For 8 crystals of space group R-3m that contain selenium, the table gives the minimum optical phonon frequency and Young's modulus as we calculate them with PET-OMat-S, using UPET.

| crystal | min. optical phonon at Γ (cm⁻¹) | Young's modulus (GPa) |
|---|---|---|
| Ge5Se4S | -112 | 81.35 |
| Zn2TeSe | -51 | 76.74 |
| Sn5Se4S | -39 | 58.75 |
| Pb5Se4S | 25 | 59.62 |
| Pb2SeS | 31 | 62.44 |
| HgPSe2 | 42 | 37.92 |
| SrSnSe2 | 46 | 64.06 |
| HgAsSe2 | 52 | 33.10 |

As a tendency, the table pairs a higher Young's modulus with a lower minimum optical phonon frequency. The tendency does not hold for SrSnSe2 and Sn5Se4S. Although SrSnSe2 has the higher Young's modulus of the two, 64.06 GPa against 58.75 GPa, its minimum optical phonon frequency of 46 cm⁻¹ is higher than the -39 cm⁻¹ of Sn5Se4S. With one element moving down its group, the minimum optical phonon frequency rises each time, as the series Ge5Se4S -112 cm⁻¹, Sn5Se4S -39 cm⁻¹, Pb5Se4S 25 cm⁻¹ shows.

Where the phonon table shows a negative frequency, we read it as an imaginary one. It indicates that the structure, in this form, is not stable.